This table holds the band gap and energy above the bulk that I calculated for 17 single layers. The calculations were done with rVV10 in the unnamed code.

```
crystal	band gap (eV)	energy above the bulk (J/m²)
CrSBr	0.6	0.313
ZnPbO2	1.6	0.431
WMoTe3S	1.1	0.461
NbW2S6	0.0	0.485
MgMn2O8	1.8	0.326
Hf3TiTe8	0.0	0.380
ZrTiP2Cl2	1.7	0.348
FeCl3	0.4	0.249
ZrHfV2Se8	0.0	0.434
ScInTe3	0.4	0.348
CdSnSeS	1.0	0.370
NiBr2	0.8	0.294
ScBiSb2Te6	0.9	0.412
BiSe2	1.1	0.513
AsSe2	1.4	0.391
CdNiCl4	1.4	0.266
Nb2PdSe2S4	0.0	0.446
```

Comparing the band gap with the energy above the bulk, I find no consistent pattern. Of all the crystals, BiSe2 has the highest energy above the bulk, at 0.513 J/m², and FeCl3 has the lowest, at 0.249 J/m². The mean energy above the bulk is 0.288 J/m² for the 3 crystals that contain chlorine and 0.400 J/m² for those that do not.